Listed here are 9 crystals that contain magnesium together with their maximum zone-centre phonon frequency without LO shift and elastic constant C44. The calculations used PET-OMAD-S as implemented in UPET.

```
crystal                max. phonon at Γ, no LO shift (cm⁻¹)  C44 (GPa)
MgO (zinc blende)                                    496.01      77.92
Mg2AsI (R3m)                                         340.60       5.56
Mg3P (Cu3Au type)                                    318.90      20.10
Mg2ZnCuS4 (P4mm)                                     315.75      44.68
Ca2Mg4Bi3P (P3m1)                                    296.34      29.32
MgSe (wurtzite)                                      284.62      10.34
MgScAg2 (Heusler)                                    240.32      47.03
MgNiBi (half-Heusler)                                230.24      39.06
MgIn4CdTe8 (F-43m)                                   228.59      19.26
```

MgO and MgIn4CdTe8 mark the two ends of the range in maximum zone-centre phonon frequency without LO shift, with 496.01 cm⁻¹ and 228.59 cm⁻¹. In this table, elastic constant C44 and maximum zone-centre phonon frequency without LO shift show no clear relation.